For 11 crystals that contain oxygen, the elastic constant C33, elastic constant C44, elastic constant C13 and mean nearest-neighbour distance were calculated in LAMMPS 22 Jul 2025 at the rigid-ion Morse level and are listed below.

```
crystal               C33 (GPa)  C44 (GPa)  C13 (GPa)  mean nearest-neighbour distance (Å)
Ba2SnO4 (I4/mmm)            182      30.43       56.3                               2.2418
Mg4ScAlO7 (P6_3/mmc)        262      41.07      101.3                               1.9563
MgZn5O6 (P3m1)              168      42.14      117.1                               1.9650
ZnSiO3 (R32)                473      44.24      110.3                               1.8530
Sr3ZrTiO7 (I4mm)            239      52.98       73.5                               2.1446
Ca6Ti2ZnCoO12 (R32)         280      54.30       50.7                               2.0641
BaZrFe2O6 (R3)              215      55.85       78.7                               2.0489
ZrTiNi2O6 (R3)              243      57.19       89.2                               1.9843
Ca4ZnO5 (R-3m)              210      83.44       91.6                               2.3188
Ba3Zr2TiO9 (P4/mmm)         329      94.16       98.8                               2.2096
Zn4SiGeSn2O12 (R3)          372      96.32      134.8                               1.9144
```

As a general tendency, a larger mean nearest-neighbour distance goes with a lower elastic constant C13 in this table. Compare Ca4ZnO5 with Ca6Ti2ZnCoO12. The mean nearest-neighbour distance of Ca4ZnO5 is larger (2.3188 Å against 2.0641 Å), yet its elastic constant C13 (91.6 GPa) is higher than that of Ca6Ti2ZnCoO12 (50.7 GPa). Of all entries, Ca4ZnO5 has the largest mean nearest-neighbour distance at 2.3188 Å, while ZnSiO3 has the smallest at 1.8530 Å.